### Calculated band gap and ionisation energy for films with (110) faces

This table holds band gap and ionisation energy of 14 films with (110) faces, each computed with HSE06+D3(BJ) using VASP. Structures were relaxed beforehand with PBEsol.

```
crystal	crystal structure	film	band gap (eV)	ionisation energy (eV)
SnC(110)	zinc blende	8.9 Å, H-capped	2.6	5.0
CdGeAs2(110)	I-42d	4.2 Å	1.6	5.7
Zn5Se2S3(110)	–	10 Å, Se at the surface	3.3	6.3
AlSb(110)	zinc blende	10.9 Å	1.1	5.3
InSb(110)	zinc blende	11.5 Å	1.2	4.9
Zn5S3O2(110)	–	10 Å, O at the surface	2.5	6.2
SrTe(110)	rock salt	18.7 Å	2.2	4.6
ZnS(110)	zinc blende	3.8 Å	4.0	6.8
SiC(110)	zinc blende	6.2 Å, H-capped	3.4	5.8
CuI(110)	zinc blende	10.6 Å	2.9	5.6
GaCuSe2(110)	I-42d	3.9 Å	2.9	6.2
InAs(110)	zinc blende	8.6 Å	1.5	5.3
LiAsSe2(110)	C2/m	5.4 Å	0.7	5.4
LiCl(110)	rock salt	14.3 Å	6.4	7.7
```

LiCl(110) has the highest ionisation energy (7.7 eV), SrTe(110) the lowest (4.6 eV). In most cases a larger band gap comes with a higher ionisation energy. Not every pair follows this. For SrTe(110) the band gap is 2.2 eV, for LiAsSe2(110) it is 0.7 eV, yet the ionisation energy of SrTe(110), at 4.6 eV, is lower than the 5.4 eV of LiAsSe2(110). The mean ionisation energy is 6.4 eV among the 3 crystals that contain sulfur and 5.6 eV among the rest.